### Mean nearest-neighbour distance, formation energy and density of states near the Fermi level of crystals of space group P4/nmm

For 14 crystals of space group P4/nmm, the mean nearest-neighbour distance, formation energy and density of states near the Fermi level below were computed with AM05 using VASP.

```
crystal   mean nearest-neighbour distance (Å)  formation energy (eV/atom)  DOS within 0.2 eV of the Fermi level (states/eV per atom)
CoPdGe                                 2.3714                     −0.3649                                                        1.0
NiPdGe                                 2.3859                     −0.5209                                                        0.2
NiPtGe                                 2.3860                     −0.4346                                                        0.2
NiIrGe                                 2.3906                     −0.1951                                                        0.9
NiRuGe                                 2.3971                     −0.1407                                                        1.3
NbPdGe                                 2.5794                     −0.3137                                                        0.7
CaZn2Ga2                               2.6265                     −0.3444                                                        0.3
AgMo                                   2.6658                      0.4234                                                        0.8
WMo                                    2.7153                     −0.0065                                                        0.5
TaMo                                   2.7423                     −0.1317                                                        0.6
CaZn2Pb2                               2.8791                     −0.0912                                                        0.3
BaMgSi                                 3.0071                     −0.4003                                                        0.1
BaMgGa                                 3.0810                     −0.3016                                                        0.8
ThSbTe                                 3.1812                     −1.0563                                                        0.5
```

At the extremes of mean nearest-neighbour distance stand ThSbTe with 3.1812 Å and CoPdGe with 2.3714 Å. These data show no clear trend of mean nearest-neighbour distance with density of states near the Fermi level.